VASP 6.6.1 calculations at the r2SCAN level supplied the volume per atom and density of the 10 crystals that contain zinc collected here. The mean atomic mass is not a calculated result. It follows directly from the chemical formula.

| crystal | structure | volume per atom (Å³) | density (g/cm³) | mean atomic mass (u) |
|---|---|---|---|---|
| MgZn2O3 | P-3m1 | 9.6 | 5.9 | 34 |
| ZnF2 | rutile | 11.5 | 5.0 | 34 |
| ZnGa2O4 | spinel | 10.4 | 6.1 | 38 |
| ZnO | R-3m | 9.8 | 6.9 | 41 |
| ZnO | P6_3/mmc | 11.4 | 5.9 | 41 |
| ZnS | rock salt | 16.2 | 5.0 | 49 |
| RbZnCl3 | cubic perovskite | 24.1 | 3.5 | 51 |
| ZnSe | I-4m2 | 22.8 | 5.3 | 72 |
| RbZnBr3 | cubic perovskite | 28.9 | 4.5 | 78 |
| RbZnI3 | cubic perovskite | 37.5 | 4.7 | 106 |

As a rule, though not without exceptions, the density is lower where the volume per atom is larger. One pair that goes against it is RbZnI3 and RbZnCl3. Although RbZnI3 has the larger volume per atom, 37.5 Å³ compared with 24.1 Å³, its density of 4.7 g/cm³ is higher than the 3.5 g/cm³ of RbZnCl3. The atoms of RbZnI3 average 106 u, those of RbZnCl3 only 51 u. Since density equals mean atomic mass divided by volume per atom, this difference in mass is enough to make RbZnI3 the denser crystal despite its larger volume per atom.